# Calculated defect formation energy, density of states near the Fermi level and outward shift of the neighbours of point defects in crystals that contain aluminium

The following table gives the calculated defect formation energy, density of states near the Fermi level and outward shift of the neighbours of 7 point defects in crystals that contain aluminium. The calculations were carried out with PBE in the unnamed plane-wave code.

| crystal | crystal structure | defect | defect formation energy (eV) | DOS within 0.4 eV of the Fermi level (states/eV per atom) | mean outward shift of neighbours (Å) |
|---|---|---|---|---|---|
| Al5Mo | R-3c | Al vacancy (next to 9 Al and 3 Mo), cell of 35 atoms | 0.9 | 0.22 | −0.04 |
| Al3NiCu2 | P2/m | Cu-on-Ni antisite, cell of 24 atoms | 1.2 | 0.23 | 0.04 |
| AlAg | R-3m | Ag vacancy, cell of 31 atoms | 0.5 | 0.35 | −0.04 |
| Al2NiRu | P4/mmm | Al-on-Ru antisite, cell of 32 atoms | 1.4 | 0.37 | 0.03 |
| Al2Mo | P4/mmm | Al-on-Mo antisite, cell of 36 atoms | −0.5 | 0.41 | 0.03 |
| Sc3Al2InSb6 | P4mm | Al-on-In antisite, cell of 48 atoms | −0.2 | 0.43 | −0.15 |
| AlGa5Ru6 | Pmmm | Al-on-Ga antisite (site 1 of 3), cell of 24 atoms | −0.8 | 0.79 | 0.00 |

In general, a higher density of states near the Fermi level is accompanied by a lower defect formation energy, although the relation is not strict. Comparison of the Al-on-Ru antisite in Al2NiRu with the Al vacancy in Al5Mo shows a departure from this pattern. The density of states near the Fermi level of the Al-on-Ru antisite in Al2NiRu is higher (0.37 states/eV per atom compared with 0.22 states/eV per atom), whereas its defect formation energy is higher (1.4 eV compared with 0.9 eV). In each case the defect is neutral, and the energy is calculated for atoms exchanged with the pure elements.